We ran Stillinger-Weber calculations in LAMMPS for 10 crystals of space group Cm that contain selenium and report their volume per atom and density in the following table. The column with the mean atomic mass needs no calculation, since the formula fixes it.

```
crystal	volume per atom (Å³)	mean atomic mass (u)	density (g/cm³)
Cd4Te3Se	32.329	113.93	5.852
ZnCd3Te2Se2	29.285	101.97	5.782
Cd6TeSe5	28.660	99.74	5.779
Cd6Te2SeS3	28.126	92.07	5.436
ZnCdTeSe	28.020	96.09	5.694
Cd3HgSe4	27.797	106.71	6.375
Cd4Se3S	26.949	89.83	5.535
Cd3HgSe2S2	26.332	94.99	5.990
Zn2Cd3Se2S3	23.924	72.21	5.012
Zn4Se3S	22.083	66.31	4.986
```

Cd3HgSe4 has the highest density in the table, 6.375 g/cm³, and Zn4Se3S the lowest, 4.986 g/cm³. The density and the mean atomic mass broadly follow each other in this table: where one is higher, the other is mostly higher. Against the tendency, the mean atomic mass of Cd3HgSe2S2 is lower than that of ZnCd3Te2Se2 (94.99 u against 101.97 u), even though Cd3HgSe2S2 has the higher density (5.990 g/cm³ against 5.782 g/cm³). Density is the mean atomic mass divided by the volume per atom. The atoms of ZnCd3Te2Se2 are heavier than those of Cd3HgSe2S2, yet ZnCd3Te2Se2 is less dense, because its volume per atom of 29.285 Å³ is larger than the 26.332 Å³ of Cd3HgSe2S2. Averaged over the 5 crystals that contain sulfur, the density is 5.392 g/cm³. For the rest it is 5.896 g/cm³. The calculations do not establish that all of these crystals can be made, and a few of them exist only on paper.